**Computed Young's modulus, minimum optical phonon frequency and elastic constant C33 for crystals of four elements**

Using the unnamed code, I obtained the Young's modulus, minimum optical phonon frequency and elastic constant C33 of 10 crystals of four elements at the PBEsol level. These calculated values are listed in the table.

```
crystal	structure	Young's modulus (GPa)	min. optical phonon at Γ (cm⁻¹)	C33 (GPa)
Nb2Mo2CN3	P3m1	577.21	139.6	794.5
HfTaNb2N4	P4mm	368.92	66.0	540.3
ZrHf2C2N	P-3m1	460.50	103.0	488.4
Zr2VCN2	P3m1	415.19	140.9	452.3
Al2GaB3P6	P3m1	177.25	58.9	307.2
AlGa4As2P3	R3m	118.78	46.9	159.7
Ca3Ag3SbAs2	P-62m	98.92	64.3	121.1
AlGa2Sb2As	P3m1	84.47	40.4	114.9
TiCdCu2S4	I-42m	51.48	58.6	100.3
Li2ScInO4	I-4m2	157.20	129.5	86.2
```

The Young's modulus and the elastic constant C33 broadly go together in this table. A higher Young's modulus usually comes with a higher elastic constant C33. This does not hold for Li2ScInO4 and Ca3Ag3SbAs2. Although Li2ScInO4 has the higher Young's modulus (157.20 GPa against 98.92 GPa), its elastic constant C33 (86.2 GPa) is lower than that of Ca3Ag3SbAs2 (121.1 GPa).